## Mean nearest-neighbour distance and surface energy of selected films that contain tungsten

Using PET-MAD-S 1.6 within UPET 0.3.1, we calculated the mean nearest-neighbour distance and surface energy of 10 films that contain tungsten. The results are collected in the table.

| crystal | crystal structure | film | mean nearest-neighbour distance (Å) | surface energy (J/m²) |
|---|---|---|---|---|
| WSiGe(001) | C2/m | 6.1 Å | 2.59 | 1.374 |
| RuWO4(100) | Cmmm | 13.5 Å | 1.91 | 1.511 |
| AlCoW(0001) | P3_112 | 6.4 Å | 2.44 | 1.922 |
| NbWO4(100) | Cmmm | 10.5 Å | 1.96 | 1.934 |
| AlW2N(10-10) | P6_3/mmc | 4.9 Å | 2.22 | 2.202 |
| Al5W(10-10) | P6_322 | 8.5 Å | 2.66 | 2.206 |
| TaWC2(010) | C2/m | 6.2 Å | 2.10 | 2.843 |
| WMoSi4(100) | P4/nmm | 9.7 Å | 2.55 | 2.861 |
| WMoB4(11-20) | R3m | 6.0 Å | 1.88 | 2.952 |
| WMoC(100) | Pca2_1 | 9.0 Å | 2.07 | 3.299 |

Among the crystals considered, Al5W(10-10) has the largest mean nearest-neighbour distance (2.66 Å), while WMoB4(11-20) has the smallest (1.88 Å). The present results reveal no clear association between surface energy and mean nearest-neighbour distance.